# Shear modulus, longitudinal speed of sound and mean nearest-neighbour distance for a set of crystals of space group Pm-3m

The table lists the shear modulus, longitudinal speed of sound and mean nearest-neighbour distance of 8 crystals of space group Pm-3m, calculated with rigid-ion Morse in LAMMPS.

\begin{tabular}{lrrr}
\hline
crystal & shear modulus (GPa) & longitudinal speed of sound (km/s) & mean nearest-neighbour distance (Å) \\
\hline
CaZn3O4 & 89.8 & 6.782 & 2.20 \\
Sr3MgO4 & 46.7 & 5.594 & 2.50 \\
MgNi3O4 & 111.8 & 7.530 & 2.10 \\
ZnNi3O4 & 116.4 & 7.104 & 2.09 \\
Sr3ZnO4 & 46.0 & 5.244 & 2.50 \\
Ca3ZnO4 & 70.6 & 7.361 & 2.34 \\
Mg3ZnO4 & 103.5 & 8.346 & 2.11 \\
SrMg3O4 & 69.7 & 7.358 & 2.29 \\
\hline
\end{tabular}

- On the whole, the mean nearest-neighbour distance and the shear modulus move in opposite directions, with a larger mean nearest-neighbour distance mostly matching a lower shear modulus.
- The tendency does not hold for Ca3ZnO4 and SrMg3O4. Although Ca3ZnO4 has a larger mean nearest-neighbour distance, 2.34 Å compared with 2.29 Å, its shear modulus of 70.6 GPa is higher than the 69.7 GPa of SrMg3O4.
- Across the table, the shear modulus spans from 46.0 GPa for Sr3ZnO4 up to 116.4 GPa for ZnNi3O4.
- The 3 crystals that contain strontium have a mean shear modulus of 54.1 GPa, compared with 98.4 GPa for the others.